Using VASP 6.6.1 with PBE, I calculated the density and volume per atom of 6 crystals that contain tantalum, and these are the values. PBE usually gives volumes slightly larger than measured ones, and so densities that are slightly too low.

| crystal | structure | density (g/cm³) | volume per atom (Å³) |
|---|---|---|---|
| Ti4TaC5 | R-3m | 6.896 | 10.4 |
| Ta3Nb3S4O4 | Pm | 7.125 | 16.9 |
| TaTlO4 | Cmc2_1 | 8.655 | 14.4 |
| TaCrMo4N6 | P3m1 | 9.723 | 10.0 |
| Hf6TaC7 | R-3m | 12.850 | 12.3 |
| ZrTa5C6 | P-3m1 | 12.859 | 11.5 |

At the top of the range in volume per atom is Ta3Nb3S4O4 with 16.9 Å³, at the bottom TaCrMo4N6 with 10.0 Å³. The volume per atom and the density do not appear to be related in any clear way here.

For reference, the density in g/cm³ equals 1.6605 times the mean atomic mass in u, divided by the volume per atom in Å³. Taking the 3 crystals that contain carbon separately, I get a mean volume per atom of 11.4 Å³. The other crystals average 13.8 Å³.